Below are 10 crystals of space group Imm2 with their formation energy and mean nearest-neighbour distance, each calculated in SIESTA 5.4.2 using LDA.

```
crystal,formation energy (eV/atom),mean nearest-neighbour distance (Å)
MnZnCdTe3,-0.032,2.6737
MnZnCdSe3,-0.354,2.4925
Ga3In2Sb3P2,-0.163,2.4796
Ga2InAs3,-0.280,2.4700
Ga5Sb3P2,-0.188,2.4401
MnZnCdS3,-0.590,2.3659
In2BP3,-0.087,2.1687
NbRhIr2O8,-1.737,1.9522
MnZn2O3,-1.628,1.9509
TiNbIr2O8,-2.277,1.9330
```

- A larger mean nearest-neighbour distance mostly goes with a higher formation energy.
- Exceptions exist, among them MnZnCdSe3 and In2BP3. The mean nearest-neighbour distance of MnZnCdSe3 is larger (2.4925 Å versus 2.1687 Å), while its formation energy is lower (-0.354 eV/atom versus -0.087 eV/atom).
- Going down the group, each step increases the mean nearest-neighbour distance: MnZnCdS3 2.3659 Å, MnZnCdSe3 2.4925 Å, MnZnCdTe3 2.6737 Å.
- Of all entries, MnZnCdTe3 has the largest mean nearest-neighbour distance, 2.6737 Å, and TiNbIr2O8 the smallest, 1.9330 Å.